### Point defects in crystals that contain antimony and their maximum shift of a host atom and outward shift of the neighbours

The table lists 8 point defects in crystals that contain antimony. For each, it gives the maximum shift of a host atom and outward shift of the neighbours. All values were calculated with PBE+D3 in CP2K.

| crystal | crystal structure | defect | max. shift of a host atom (Å) | mean outward shift of neighbours (Å) |
|---|---|---|---|---|
| Sb2Te2S | P1 | Te-on-Sb antisite (site 3 of 6), cell of 30 atoms | 0.192 | 0.05 |
| InSb3Te6 | – | Te-on-Sb antisite (site 1 of 3), sheet, cell of 20 atoms | 0.093 | 0.01 |
| B2SbAs | P-4m2 | As-on-B antisite, cell of 32 atoms | 0.474 | 0.35 |
| Ag3SbS3 | R3c | Sb vacancy, cell of 27 atoms | 0.242 | -0.15 |
| Sb2Te3 | R-3m | Sb vacancy, +2% biaxial strain in the (0001) plane, cell of 34 atoms | 0.149 | 0.00 |
| GaSb | zinc blende | Sb vacancy, cell of 31 atoms | 0.705 | -0.70 |
| CaSb2 | Cmcm | Ca vacancy, cell of 29 atoms | 0.186 | -0.10 |
| BiSbTe3 | – | Sb vacancy, sheet, cell of 19 atoms | 0.875 | 0.20 |

The top value of the outward shift of the neighbours belongs to the As-on-B antisite in B2SbAs: 0.35 Å. The bottom value belongs to the Sb vacancy in GaSb: -0.70 Å. Sort the crystals by maximum shift of a host atom. The outward shift of the neighbours then shows no clear order.